Below are 8 films with (100) faces with their minimum direct gap, ionisation energy and electron affinity, each calculated with r2SCAN using VASP. Geometries were relaxed with PBEsol in a preceding step.

| crystal | crystal structure | film | minimum direct gap (eV) | ionisation energy (eV) | electron affinity (eV) |
|---|---|---|---|---|---|
| GeO2(100) | P4_12_12 | 9.9 Å | 3.859 | 8.7 | 4.8 |
| MgGeO3(100) | C2/m | 6.2 Å | 4.314 | 8.3 | 4.0 |
| ZrO2(100) | – | 10 Å, O at the surface | 4.006 | 7.6 | 3.6 |
| Ga2PN(100) | Pmn2_1 | 7.0 Å | 2.321 | 5.8 | 3.5 |
| YAgTe2(100) | P-42_1m | 3.5 Å | 1.278 | 5.2 | 4.1 |
| BaIF(100) | P4/nmm | 6.9 Å | 3.929 | 5.0 | 1.1 |
| Si3Ge2Sn(100) | Imm2 | 8.0 Å, H-capped | 1.087 | 4.6 | 3.5 |
| Mg4ZnO5(100) | – | 13 Å, Mg at the surface | 0.522 | 4.4 | 3.9 |

- As a rule, a larger minimum direct gap goes with a higher ionisation energy in this table.
- One exception: ZrO2(100) has a larger minimum direct gap than GeO2(100) (4.006 eV against 3.859 eV), while its ionisation energy is lower (7.6 eV against 8.7 eV).
- BaIF(100) and Ga2PN(100) also deviate. The minimum direct gap of BaIF(100) is larger (3.929 eV against 2.321 eV), but its ionisation energy, 5.0 eV, is lower than the 5.8 eV of Ga2PN(100).